Using GPAW 26.7.0 with HSE06@PBE, the minimum direct gaps were calculated for 10 crystals that contain oxygen. The table below shows what came out. The crystal structures used here were relaxed beforehand with a different method, PBE. The mean atomic mass in the table comes from the formula of each crystal, not from the calculations.

<table>
<tr><th>crystal</th><th>mean atomic mass (u)</th><th>minimum direct gap (eV)</th></tr>
<tr><td>Al2CO (P-6m2)</td><td>20</td><td>2.826</td></tr>
<tr><td>Ga2O3 (Ia-3)</td><td>37</td><td>3.882</td></tr>
<tr><td>HfSnO4 (P-42_1m)</td><td>60</td><td>4.073</td></tr>
<tr><td>MgSnB2O6 (R-3)</td><td>26</td><td>5.474</td></tr>
<tr><td>KLaZr2O6 (I-42m)</td><td>46</td><td>5.585</td></tr>
<tr><td>Y2TaNbO8 (P2)</td><td>48</td><td>5.830</td></tr>
<tr><td>ZrHfGe2O8 (I-4m2)</td><td>45</td><td>5.983</td></tr>
<tr><td>ZrO2 (Pbcn)</td><td>41</td><td>6.202</td></tr>
<tr><td>Y2O3 (R-3c)</td><td>45</td><td>6.202</td></tr>
<tr><td>SiO2 (Imma)</td><td>20</td><td>7.153</td></tr>
</table>

If we compare the mean atomic mass with the minimum direct gap, no clear pattern appears. Knowing one of them here does not tell us much about the other. Among these crystals, the minimum direct gap is largest for SiO2, where it reaches 7.153 eV. It is smallest for Al2CO, at 2.826 eV.